Listed: outward shift of the neighbours and maximum shift of a host atom of 17 sodium vacancies, computed with PET-OMat-S in UPET 0.3.1.

```
crystal	crystal structure	defect	mean outward shift of neighbours (Å)	max. shift of a host atom (Å)
NaFeN	Cmc2_1	Na vacancy, −1% biaxial strain in the (10-10) plane, cell of 23 atoms	0.035	0.04
NaGa4	I4/mmm	Na vacancy, cell of 24 atoms	-0.015	0.07
NaTi2BiO6	R3	Na vacancy, cell of 39 atoms	0.067	0.08
Na2MgZnAs2	P-4m2	Na vacancy, −2% biaxial strain in the (001) plane, cell of 23 atoms	-0.043	0.11
NaF	rock salt	Na vacancy, cell of 31 atoms	0.136	0.14
Na6CdCl8	Fm-3m	Na vacancy, cell of 29 atoms	0.093	0.14
Na6WSnO8	P2	Na vacancy (site 2 of 6), cell of 31 atoms	0.119	0.16
NaS	P6_3/mmc	Na vacancy (site 2 of 2), cell of 31 atoms	0.021	0.17
NaSi2N3	Cmc2_1	Na vacancy, cell of 35 atoms	0.049	0.17
Na6MnCl8	Fm-3m	Na vacancy, cell of 29 atoms	0.085	0.18
NaAgCl2	P2/m	Na vacancy (site 2 of 2), cell of 23 atoms	0.064	0.22
BaNa2S2	P-3m1	Na vacancy, cell of 29 atoms	0.150	0.27
K4Na2Al2As3P	Cm	Na vacancy, cell of 23 atoms	-0.090	0.30
NaCrN2	I-42d	Na vacancy, cell of 31 atoms	0.051	0.30
Na6AsPS8	P-4	Na vacancy (site 3 of 4), cell of 31 atoms	0.059	0.39
Na2TaNbO6	C2	Na vacancy (site 2 of 2), cell of 29 atoms	-0.034	0.51
Na4MnSN2	P4/mmm	Na vacancy (10-fold site), cell of 31 atoms	-1.214	1.21
```

No clear relation between the outward shift of the neighbours and the maximum shift of a host atom is seen in this table. Of all entries, the Na vacancy in BaNa2S2 has the largest outward shift of the neighbours (0.150 Å) and the Na vacancy in Na4MnSN2 the smallest (-1.214 Å).